### Mean nearest-neighbour distance and density of crystals that contain ruthenium

The table lists mean nearest-neighbour distance and density for 19 crystals that contain ruthenium, calculated with PBEsol in SIESTA 5.4.2. Mean atomic mass: from the formula, not from the calculations.

| crystal | structure | mean atomic mass (u) | mean nearest-neighbour distance (Å) | density (g/cm³) |
|---|---|---|---|---|
| HfRu | CsCl type | 140 | 2.7807 | 14.023 |
| RhRu | C2 | 102 | 2.6406 | 12.580 |
| AuRuGe2 | Pmn2_1 | 111 | 2.4963 | 11.226 |
| NbAgRu2 | Heusler | 101 | 2.7040 | 10.990 |
| NiCu2Ru2 | Immm | 78 | 2.4701 | 10.646 |
| NiRu5Si3Ge3 | Imm2 | 72 | 2.5377 | 9.271 |
| MnAlRu2 | Heusler | 71 | 2.5606 | 9.124 |
| MnRuAs | P-62m | 77 | 2.5074 | 8.821 |
| RuAsN | Pmn2_1 | 63 | 1.9877 | 8.439 |
| NiRuSiGe | P2_1/m | 65 | 2.3690 | 8.095 |
| RuSe2 | Pa-3 | 86 | 2.4871 | 8.017 |
| LiRuSn4 | I4/mcm | 97 | 2.7988 | 7.834 |
| NiPd2RuSi4 | Pm | 61 | 2.3803 | 7.418 |
| CaRu2Ge2 | I4/mmm | 77 | 2.5981 | 7.188 |
| RuO2 | rutile | 44 | 1.9391 | 7.115 |
| TaRuS4 | P2_1/c | 68 | 2.3604 | 6.950 |
| NbRu3O8 | Cmmm | 44 | 1.9529 | 6.783 |
| Al6CuRu2 | C2/m | 48 | 2.5824 | 5.702 |
| Co2Ni2RuSi10 | R3m | 41 | 2.3061 | 5.172 |

The mean nearest-neighbour distance of LiRuSn4, 2.7988 Å, is the largest in the table. That of RuO2, 1.9391 Å, is the smallest. As a tendency, mean nearest-neighbour distance is larger in crystals whose mean atomic mass is higher. The tendency does not hold for NiCu2Ru2 and Al6CuRu2. Although the mean atomic mass of NiCu2Ru2 (78 u) is higher than that of Al6CuRu2 (48 u), its mean nearest-neighbour distance (2.4701 Å) is smaller than that of Al6CuRu2 (2.5824 Å).

These calculations do not show whether all of these crystals can be made. Some exist only on paper.